# Calculated electron affinity, ionisation energy and minimum direct gap of films that contain sulfur

This table reports calculated electron affinity, ionisation energy and minimum direct gap for 15 films that contain sulfur. All values come from PW91 calculations performed in VASP 6.6.1. Prior to these calculations, all structures were relaxed with PBEsol.

```
crystal           crystal structure    film  electron affinity (eV)  ionisation energy (eV)  minimum direct gap (eV)
ZnHgSeS(11-20)                 P3m1   6.0 Å                    4.18                    5.80                      1.6
CdHgTeS(11-20)                 P3m1   8.7 Å                    4.13                    5.39                      1.3
SnPbTeS(11-20)                  R3m   6.5 Å                    4.02                    4.39                      0.5
Pb3TeSeS(11-20)                P3m1  10.9 Å                    3.96                    4.58                      0.8
LiGaS2(10-10)                 P-3m1   9.2 Å                    4.74                    6.29                      1.7
CdPb2SeS2(10-10)              P-3m1   3.6 Å                    3.97                    4.49                      0.9
Al2CS(11-20)                    R3m   6.9 Å                    3.76                    4.88                      1.2
NaS(11-20)                 P6_3/mmc  11.1 Å                    2.87                    4.14                      1.3
Sn2TeS(11-20)                  R-3m   4.3 Å                    3.66                    4.80                      1.3
MgHg2SeS2(100)                I-4m2   8.4 Å                    4.59                    5.67                      1.1
Al2S3(10-10)                   R-3c   7.0 Å                    4.06                    6.28                      2.3
Cu2GeS3(010)                     Cc  16.7 Å                    4.66                    5.11                      0.4
ZnCdSeS(11-20)                  R3m   8.1 Å                    4.07                    5.90                      1.8
CdHgS2(11-20)                  P3m1   6.2 Å                    4.24                    5.96                      1.7
MgS(110)                  rock salt   7.3 Å                    3.41                    5.25                      1.8
```

For most pairs of crystals in the table, the one with the larger electron affinity also has the higher ionisation energy. An exception is Cu2GeS3(010). Its electron affinity (4.66 eV) is larger than that of Al2S3(10-10) (4.06 eV), yet its ionisation energy, 5.11 eV, is lower than the 6.28 eV of Al2S3(10-10). The largest electron affinity in the table belongs to LiGaS2(10-10), with 4.74 eV. At the other end of the range lies NaS(11-20), with 2.87 eV. A comparison of SnPbTeS(11-20) and Al2S3(10-10) shows that a nearly equal electron affinity (4.02 eV, 4.06 eV) can go with a clearly different ionisation energy (4.39 eV, 6.28 eV).